# Calculated band gap and shear modulus for crystals that contain aluminium

The table below holds band gap and shear modulus for 8 crystals that contain aluminium. All values were calculated with PBEsol using VASP 6.6.1.

| crystal | band gap (eV) | shear modulus (GPa) |
|---|---|---|
| ZrTa3Al2C2 (P3m1) | 0.0 | 123 |
| Al2CoCu (Heusler) | 0.0 | 71 |
| TiAlRuW (F-43m) | 0.0 | 64 |
| Sc2AlN3 (I-4m2) | 2.0 | 53 |
| AlIn5As3N3 (P3m1) | 0.0 | 31 |
| AlGaInSb3 (Imm2) | 0.2 | 26 |
| AlGaTeS2 (P4_3) | 2.2 | 20 |
| AlTlSe2 (I4/mcm) | 0.3 | 17 |

- Crystals with a higher shear modulus mostly have a smaller band gap.
- Exception: Sc2AlN3 has the higher shear modulus (53 GPa vs 26 GPa for AlGaInSb3), but its band gap is larger (2.0 eV vs 0.2 eV).
- The highest shear modulus belongs to ZrTa3Al2C2 (123 GPa) and the lowest to AlTlSe2 (17 GPa).

PBEsol usually gives band gaps below the measured values.